### Computed maximum zone-centre phonon frequency without LO shift and minimum optical phonon frequency for crystals that contain germanium

For 15 crystals that contain germanium, the maximum zone-centre phonon frequency without LO shift and minimum optical phonon frequency were calculated with PBEsol, using VASP 6.6.1, and are collected in the table. Unlike the other columns, the mean atomic mass follows from the formula alone.

\begin{tabular}{lrrrr}
\hline
crystal & structure & max. phonon at Γ, no LO shift (cm⁻¹) & mean atomic mass (u) & min. optical phonon at Γ (cm⁻¹) \\
\hline
Li2ZnGeO4 & C2/m & 598 & 27 & 150.9 \\
LiGe2N3 & Cmc2\_1 & 855 & 32 & 158.5 \\
Ge2N2O & Imm2 & 874 & 38 & 178.2 \\
Si2Ge & C2/m & 498 & 43 & 98.2 \\
CdGeO3 & R-3 & 671 & 47 & 109.4 \\
CuGeP2 & I-42d & 357 & 50 & 98.2 \\
NiRuSiGe & P4mm & 364 & 65 & 114.3 \\
NiRuSiGe & P2\_1 & 376 & 65 & 112.5 \\
Li2AuGe & F-43m & 384 & 71 & 128.3 \\
Ge2TeS & Pm & 243 & 76 & 57.2 \\
Ge4TeSe3 & R3m & 143 & 82 & 52.0 \\
GeSn & I-4m2 & 238 & 96 & 36.7 \\
CuAuGe2 & P-3m1 & 235 & 101 & 74.8 \\
TiPtGe & half-Heusler & 248 & 105 & 198.2 \\
Hf4PdPt3Ge4 & P-43m & 213 & 141 & 97.1 \\
\hline
\end{tabular}

- Crystals with a higher maximum zone-centre phonon frequency without LO shift mostly have a higher minimum optical phonon frequency as well.
- One exception is given by CdGeO3 and TiPtGe, with values of maximum zone-centre phonon frequency without LO shift of 671 cm⁻¹ and 248 cm⁻¹ and values of minimum optical phonon frequency of 109.4 cm⁻¹ and 198.2 cm⁻¹. Here the crystal with the higher maximum zone-centre phonon frequency without LO shift, CdGeO3, has the lower minimum optical phonon frequency.
- A mean minimum optical phonon frequency of 146.2 cm⁻¹ is found for the 3 crystals that contain oxygen. For the others, the mean is 102.2 cm⁻¹.
- The minimum optical phonon frequency is highest for TiPtGe and lowest for GeSn, with values of 198.2 cm⁻¹ and 36.7 cm⁻¹ respectively.